Defect formation energy, outward shift of the neighbours and gap between filled and empty levels of point defects in crystals that contain tin

The defect formation energy, outward shift of the neighbours and gap between filled and empty levels shown for these 17 point defects in crystals that contain tin come from PBEsol calculations run in the unnamed code.

| crystal | crystal structure | defect | defect formation energy (eV) | mean outward shift of neighbours (Å) | gap between filled and empty levels (eV) |
|---|---|---|---|---|---|
| Al2Cd3SnO8 | Cm | Al vacancy (site 2 of 2), cell of 27 atoms | 11.453 | 0.218 | 0.00 |
| MgSnO2 | P2_1/m | Sn vacancy, cell of 31 atoms | 3.609 | 0.215 | 0.54 |
| MgZnSn2O6 | R3 | Sn vacancy (site 1 of 2), cell of 39 atoms | 10.235 | 0.205 | 0.00 |
| Al2Ga2SnO8 | C2/m | Al vacancy, cell of 38 atoms | 12.502 | 0.151 | 0.02 |
| Mg2SnPbSe4 | Pmm2 | Sn-on-Mg antisite (site 1 of 2), cell of 32 atoms | 1.610 | 0.124 | 0.27 |
| Ba3ZrSn2O9 | P-3m1 | Sn vacancy, cell of 44 atoms | 11.357 | 0.118 | 0.00 |
| SiGeSn2O8 | P2 | Sn-on-Ge antisite, cell of 48 atoms | 0.661 | 0.117 | 2.14 |
| TiSnPb2O6 | P4mm | Sn-on-Ti antisite, cell of 40 atoms | 4.870 | 0.093 | 2.49 |
| SnPbSe2 | Cm | Se-on-Pb antisite (site 3 of 3), cell of 24 atoms | 2.100 | -0.044 | 0.00 |
| Mg2SnS3 | Immm | S vacancy (site 2 of 2), cell of 29 atoms | 3.013 | -0.082 | 0.33 |
| Li2SnN2 | P-3m1 | Li vacancy, cell of 44 atoms | 2.349 | -0.084 | 0.00 |
| Ba2TiSnO6 | Amm2 | O vacancy (next to 1 Sn and 1 Ti), cell of 39 atoms | 4.278 | -0.089 | 1.49 |
| GeSn3O8 | Cmmm | Ge-on-Sn antisite (site 1 of 2), cell of 48 atoms | 0.397 | -0.117 | 0.72 |
| SnS2 | – | S-on-Sn antisite, sheet, cell of 36 atoms | 3.345 | -0.124 | 1.43 |
| SnSb2Te4 | – | Te vacancy (6-fold site), sheet, cell of 27 atoms | 1.920 | -0.145 | 0.10 |
| Cd2Sn2Sb3P | C2 | P vacancy, cell of 31 atoms | 1.343 | -0.451 | 0.00 |
| Si2Ge3Sn | P3m1 | Si vacancy (site 2 of 4), cell of 47 atoms | 2.311 | -0.554 | 0.00 |

Sorting the table by gap between filled and empty levels leaves the defect formation energy without a clear pattern. Energies are for neutral defects and refer to the pure elements as the source and sink of atoms.